Comparing crystals of space group Pm-3m that contain nitrogen by mean nearest-neighbour distance and bulk modulus

Using PBEsol in the unnamed plane-wave code, we calculated the mean nearest-neighbour distance and bulk modulus of 13 crystals of space group Pm-3m that contain nitrogen, and the results are collected in the table below.

| crystal | mean nearest-neighbour distance (Å) | bulk modulus (GPa) |
|---|---|---|
| La3ScN | 2.75 | 61 |
| Zr4As3N | 2.62 | 144 |
| Cd4N | 2.48 | 74 |
| ThY3N4 | 2.47 | 178 |
| Sc3ZrN4 | 2.24 | 232 |
| Zr3WN4 | 2.24 | 295 |
| Sc3HfN4 | 2.23 | 236 |
| Nb4CN3 | 2.20 | 332 |
| Sc3TiN4 | 2.20 | 234 |
| V3CdN | 2.15 | 213 |
| NbSi3N4 | 2.14 | 206 |
| TiMo3N4 | 2.14 | 347 |
| ZrV3N4 | 2.11 | 308 |

Where the mean nearest-neighbour distance is larger, the bulk modulus is usually lower. One pair that breaks the pattern is Zr3WN4 and NbSi3N4. Although Zr3WN4 has a larger mean nearest-neighbour distance (2.24 Å, compared with 2.14 Å for NbSi3N4), its bulk modulus is higher (295 GPa, compared with 206 GPa).